### Table of films that contain phosphorus with their minimum direct gap, ionisation energy, surface energy and mean nearest-neighbour distance

The table below lists the minimum direct gap, ionisation energy, surface energy and mean nearest-neighbour distance of 8 films that contain phosphorus, all calculated with LDA in VASP 6.6.1.

```
crystal            crystal structure    film  minimum direct gap (eV)  ionisation energy (eV)  surface energy (J/m²)  mean nearest-neighbour distance (Å)
GaPO4(110)                    C222_1  14.5 Å                    4.377                    8.78                  0.947                                1.584
BP(110)                  zinc blende   6.4 Å                    1.405                    5.90                  2.344                                1.897
RuP4(001)                        P-1  11.6 Å                    0.240                    5.18                  1.844                                2.207
AlP(110)                 zinc blende   9.7 Å                    1.238                    5.86                  1.086                                2.331
Al2Ga2InP5(100)                 Imm2   7.8 Å                    1.489                    5.51                  0.966                                2.342
GaIn2P3(100)                    Imm2   4.0 Å                    1.777                    5.57                  0.685                                2.345
AlIn4As2P3(11-20)                R3m   6.2 Å                    0.607                    5.37                  0.772                                2.483
NaSnP(11-20)                  P6_3mc   7.7 Å                    1.009                    3.90                  0.671                                2.617
```

Crystals with a higher ionisation energy mostly have a larger minimum direct gap as well, though not in every case. A case that breaks the pattern is BP(110). Its ionisation energy is higher than that of GaIn2P3(100) (5.90 eV vs. 5.57 eV), and still its minimum direct gap is smaller, 1.405 eV against 1.777 eV for GaIn2P3(100). The largest minimum direct gap here belongs to GaPO4(110), at 4.377 eV. The smallest minimum direct gap belongs to RuP4(001), at 0.240 eV.